**Comparison of shear modulus and mean nearest-neighbour distance across crystals of space group P3m1**

Calculations with PBEsol in SIESTA were carried out for 10 crystals of space group P3m1, and the resulting shear modulus and mean nearest-neighbour distance are tabulated below.

| crystal | shear modulus (GPa) | mean nearest-neighbour distance (Å) |
|---|---|---|
| MgCdTe2 | 11.79 | 2.8067 |
| Cd8TeSe7 | 13.69 | 2.6624 |
| InCuTe2 | 15.02 | 2.6444 |
| Cd2TeS | 12.98 | 2.6016 |
| Mn2TeSe | 7.67 | 2.5918 |
| Hg2SeS | 10.35 | 2.5854 |
| ZnCdSeS | 17.54 | 2.4606 |
| InCuSeS | 17.03 | 2.3953 |
| LuYO3 | 49.47 | 2.2354 |
| B2PN | 192.14 | 1.6943 |

If the crystals are compared pairwise, the one with the higher shear modulus mostly has the smaller mean nearest-neighbour distance. Exceptions do occur. For Cd8TeSe7, a shear modulus of 13.69 GPa is found together with a mean nearest-neighbour distance of 2.6624 Å, and for Mn2TeSe, a shear modulus of 7.67 GPa together with a mean nearest-neighbour distance of 2.5918 Å. Thus Cd8TeSe7 has the higher shear modulus, but its mean nearest-neighbour distance is larger.